Table of elastic constant C44, elastic constant C11 and shear modulus for crystals of space group I4/mmm that contain silicon

The elastic constant C44, elastic constant C11 and shear modulus were calculated for 18 crystals of space group I4/mmm that contain silicon. The method is MACE-MPA-0. The program is MACE. The column for mean atomic mass follows directly from each formula.

```
crystal,mean atomic mass (u),C44 (GPa),C11 (GPa),shear modulus (GPa)
Ir2Si2Ge,102.6,37.70,225,49.6
TaNi2Si2,70.9,71.45,184,45.9
Ta2MoSi6,69.6,146.75,328,140.5
Mn3Ga2Co6Si,57.2,148.58,343,95.7
Ni2PtSi6,53.4,27.64,193,31.6
Ni2IrSi6,53.1,54.01,231,45.2
Ru2MoSi6,51.8,96.46,266,84.8
Fe2Co6NiSi3,50.7,142.70,387,72.4
NbSi2,49.7,119.49,220,101.1
SrMnSi2,49.7,32.64,93,30.1
Co2Si2Ge,49.3,33.77,159,35.6
YNbSi4,49.0,73.91,157,60.1
Co4IrSi10,47.3,92.33,280,57.2
TiNbSi4,42.2,83.78,232,72.1
Co4PdSi10,41.5,78.55,273,54.0
VCo4Si10,37.8,94.83,237,65.6
VSi2,35.7,142.63,272,117.1
Si,28.1,33.17,112,32.8
```

Crystals with a higher shear modulus mostly have a higher elastic constant C44. Compare NbSi2 and Fe2Co6NiSi3. NbSi2 has a higher shear modulus, 101.1 GPa against 72.4 GPa. Yet its elastic constant C44 is lower, 119.49 GPa against 142.70 GPa.